Single layers and their calculated work function and density of states near the Fermi level

This table gathers calculated values of the work function and density of states near the Fermi level for 14 single layers. All of them come from PBE calculations run in GPAW.

| crystal | work function (eV) | DOS within 0.2 eV of the Fermi level (states/eV per atom) |
|---|---|---|
| Zr2Sn2Te3Se5 | 5.554 | 0.20 |
| Ga4Bi2Te3Se6 | 5.359 | 0.21 |
| ZrHfP2Br2 | 5.074 | 0.25 |
| ScTaTe2Se2 | 5.031 | 0.28 |
| YCBr | 4.536 | 0.28 |
| Y2C2IBr | 4.431 | 0.31 |
| AgHgI2 | 5.041 | 0.34 |
| MoSnTe2Se2 | 5.059 | 0.42 |
| ZrHfNbSe6 | 5.133 | 0.50 |
| MgCuCl4 | 6.812 | 0.61 |
| MnTe | 4.215 | 0.63 |
| HfWTe4 | 5.039 | 0.74 |
| CoSe2 | 5.363 | 0.90 |
| NiSe | 4.555 | 1.26 |

Among all entries, NiSe shows the highest density of states near the Fermi level and Zr2Sn2Te3Se5 the lowest density of states near the Fermi level, with values of 1.26 states/eV per atom and 0.20 states/eV per atom respectively. Sorting the table by work function does not bring the density of states near the Fermi level into any recognisable order.